The table lists density of states near the Fermi level and change in volume per atom for 11 zirconium-doped crystals, all calculated at the PBE level with the unnamed plane-wave code.

```
crystal     crystal structure                      defect  DOS within 0.4 eV of the Fermi level (states/eV per atom)  change in volume (%)
La5Sb3               P6_3/mcm  Zr-doped, cell of 32 atoms                                                        1.0                -1.833
HfOs2                P6_3/mmc  Zr-doped, cell of 36 atoms                                                        0.9                 0.084
Ti2TaVSi4                Pmm2  Zr-doped, cell of 32 atoms                                                        0.6                 2.312
WMoN2                    Pmm2  Zr-doped, cell of 32 atoms                                                        0.5                 1.027
TiW7                     P2/m  Zr-doped, cell of 32 atoms                                                        0.5                 0.924
Ti2CoNiSi8               Cmmm  Zr-doped, cell of 24 atoms                                                        0.4                 1.868
TiTa2NbC4                 R3m  Zr-doped, cell of 32 atoms                                                        0.3                 1.582
HfTa2C3                  Immm  Zr-doped, cell of 30 atoms                                                        0.3                 0.981
WSiGe                    Pmmn  Zr-doped, cell of 24 atoms                                                        0.3                 2.303
Ta2AsP                   Imm2  Zr-doped, cell of 36 atoms                                                        0.2                 0.830
Hf5N5O2                  C2/m  Zr-doped, cell of 36 atoms                                                        0.1                 0.168
```

Here the density of states near the Fermi level gives no useful hint about the change in volume per atom. The 3 crystals that contain silicon have a mean change in volume per atom of 2.161 %. The others average 0.470 %.